We calculated the volume per atom, density and band gap of 13 crystals that contain gallium with r2SCAN. The runs were done in VASP 6.6.1. The table shows the results.

| crystal | structure | volume per atom (Å³) | density (g/cm³) | band gap (eV) |
|---|---|---|---|---|
| GaH3O3 | R-3 | 7.35 | 3.899 | 4.9 |
| Ga3AlN4 | Cmm2 | 11.18 | 5.426 | 2.7 |
| Ga4AsP3 | I-42m | 20.84 | 4.450 | 1.7 |
| Ga4AsP3 | Amm2 | 20.85 | 4.448 | 1.7 |
| Ga2AsP | R3m | 21.47 | 4.745 | 1.4 |
| Ga3BAs4 | I-42m | 20.15 | 5.354 | 1.2 |
| Ga4As3P | Pm | 22.09 | 5.023 | 1.1 |
| ZnGaAs2 | I-42d | 22.45 | 5.269 | 0.0 |
| Ga3Sb | I4/mmm | 21.47 | 6.399 | 0.0 |
| Ga3As | P6_3/mmc | 18.63 | 6.330 | 0.0 |
| GaSb | rock salt | 23.71 | 6.705 | 0.0 |
| GaGe2 | P6/mmm | 21.62 | 5.504 | 0.0 |
| GaSb3 | Cu3Au type | 25.89 | 6.975 | 0.0 |

The density ranges from 3.899 g/cm³ for GaH3O3 to 6.975 g/cm³ for GaSb3. The density and the band gap tend to move in opposite directions. A higher density mostly goes with a smaller band gap.

One exception is Ga3AlN4. It has a higher density than Ga2AsP (5.426 g/cm³ against 4.745 g/cm³), but a larger band gap (2.7 eV against 1.4 eV). Among the crystals, 3 contain antimony. On average, their density is 6.693 g/cm³. The remaining crystals average 5.045 g/cm³.